# Computed band gap, ionisation energy and electron affinity of selected films with (11-20) faces that contain germanium

This table collects calculated band gap, ionisation energy and electron affinity for 14 films with (11-20) faces that contain germanium. All values come from LDA calculations carried out in SIESTA. The geometries were taken from an earlier relaxation with PBE.

```
crystal	crystal structure	film	band gap (eV)	ionisation energy (eV)	electron affinity (eV)
ZnGeO3(11-20)	R-3	7.6 Å	1.663	7.5	5.8
ZnGeN2(11-20)	R3m	8.1 Å	0.392	5.8	5.4
Si2Ge5C3(11-20)	R3m	6.9 Å	0.175	4.7	4.5
GePb3C2(11-20)	P3m1	4.0 Å	0.440	4.8	4.3
AuGe2SbTe5(11-20)	P3m1	4.2 Å	0.264	4.5	4.3
Ge(11-20)	R-3	7.5 Å, H-capped	0.949	4.7	3.8
SiGeSn2(11-20)	P3m1	8.6 Å, H-capped	0.886	4.6	3.7
SiGe2Sn(11-20)	R3m	8.4 Å, H-capped	0.916	4.7	3.7
CaGaGeH(11-20)	P3m1	8.3 Å	0.611	4.2	3.6
SiGe(11-20)	R-3m	7.9 Å, H-capped	1.083	4.7	3.6
Si2Ge3Sn(11-20)	P3m1	6.2 Å, H-capped	1.335	4.8	3.5
Sr3Ge2PbCl12(11-20)	–	8 Å, Ge at the surface	3.024	6.4	3.4
SiGe5(11-20)	P3m1	4.0 Å, H-capped	1.867	5.1	3.2
Si2GeSn(11-20)	R3m	4.1 Å, H-capped	1.922	5.1	3.2
```

As a rule, though not without exceptions, the crystals whose band gap is larger have the smaller electron affinity. One exception is ZnGeO3(11-20): its band gap of 1.663 eV is larger than the 0.611 eV of CaGaGeH(11-20), but its electron affinity, 5.8 eV, is larger than that of CaGaGeH(11-20), 3.6 eV.